This table collects calculated change in volume per atom and distance to the site's neighbours for 11 phosphorus-doped crystals that contain antimony, obtained with PBEsol as implemented in VASP.

| crystal | crystal structure | defect | change in volume (%) | mean distance to neighbours (Å) |
|---|---|---|---|---|
| CuSbS2 | Pnma | P-doped, cell of 32 atoms | -0.151 | 2.351 |
| Al2Ga3SbAs4 | R3m | P-doped, cell of 30 atoms | -0.794 | 2.402 |
| Cu4SbAs | P4mm | P-doped, cell of 24 atoms | -0.826 | 2.560 |
| Na2Mn2SbAs | P4mm | P-doped, cell of 24 atoms | -1.060 | 2.389 |
| InSb | wurtzite | P-doped, cell of 36 atoms | -1.726 | 2.605 |
| InAlSb2 | P3m1 | P-doped, cell of 36 atoms | -1.729 | 2.569 |
| Ti3Sb | Pm-3n | P-doped, cell of 32 atoms | -1.948 | 2.718 |
| GaSb | zinc blende | P-doped, cell of 32 atoms | -2.196 | 2.414 |
| AlGa4Sb5 | Cm | P-doped, cell of 30 atoms | -2.378 | 2.414 |
| AlGa2SbAs2 | Pmn2_1 | P-doped, cell of 24 atoms | -2.910 | 2.405 |
| KBi2SbO6 | R3 | P-doped, cell of 40 atoms | -3.097 | 1.756 |

Between change in volume per atom and distance to the site's neighbours, the table shows no evident trend. Among these crystals, the largest distance to the site's neighbours belongs to P-doped Ti3Sb, at 2.718 Å, and the smallest to P-doped KBi2SbO6, at 1.756 Å.